**Computed substitution energy, change in volume per atom and distance to the site's neighbours for zinc-doped crystals**

This table brings together 17 zinc-doped crystals and their substitution energy, change in volume per atom and distance to the site's neighbours. The numbers come from PBEsol calculations run in the unnamed code.

```
crystal,crystal structure,defect,substitution energy (eV),change in volume (%),mean distance to neighbours (Å)
Sc9Al3O2,P-3m1,"Zn-doped, cell of 28 atoms",0.373,-0.418,3.07
Sc2Ge2Te4Se,Cm,"Zn-doped, cell of 36 atoms",2.922,-0.166,2.90
GaAg3,Cu3Au type,"Zn-doped, cell of 32 atoms",-0.105,-0.357,2.84
KInTe2,I4/mcm,"Zn-doped, cell of 32 atoms",0.917,-1.484,2.69
Ga4In2Sb3P3,Pmm2,"Zn-doped, cell of 24 atoms",0.218,-1.133,2.56
GaInBiAs,R3m,"Zn-doped, cell of 28 atoms",0.176,-2.003,2.55
VAl2Fe4W,P4/mmm,"Zn-doped, cell of 32 atoms",1.431,1.246,2.53
CdGeAs2,I-42d,"Zn-doped, cell of 40 atoms",-0.192,-1.012,2.48
SrCuAs,P6_3/mmc,"Zn-doped, cell of 24 atoms",0.371,1.010,2.46
AlGa2In2As5,R3m,"Zn-doped, cell of 30 atoms",0.297,-2.055,2.42
YSc2InN4,I-4m2,"Zn-doped, −0.75% biaxial strain in the (001) plane, cell of 40 atoms",1.022,-0.217,2.34
CdGeP2,I-42d,"Zn-doped, cell of 32 atoms",1.111,-0.210,2.34
Cs4CdAsP,R3m,"Zn-doped, cell of 28 atoms",-0.219,-1.263,2.25
AlAgO2,R-3m,"Zn-doped, cell of 28 atoms",5.270,1.277,2.06
BaMgF4,Cmc2_1,"Zn-doped, cell of 24 atoms",3.656,0.530,2.04
K2Ag2SiGeO6,C2,"Zn-doped, cell of 36 atoms",-0.533,-0.854,1.86
RbBF4,Cmcm,"Zn-doped, cell of 36 atoms",6.344,-0.241,1.81
```

A higher substitution energy mostly goes with a larger change in volume per atom here, although the trend is not strict. Not every crystal fits, though. Zn-doped KInTe2 has a higher substitution energy than Zn-doped GaAg3 (0.917 eV against −0.105 eV), yet a smaller change in volume per atom (−1.484 % against −0.357 %). On average, the substitution energy is 0.087 eV for the 5 crystals that contain arsenic and 1.885 eV for the rest.

These are neutral defects. The energies listed are for atoms exchanged with the pure elements.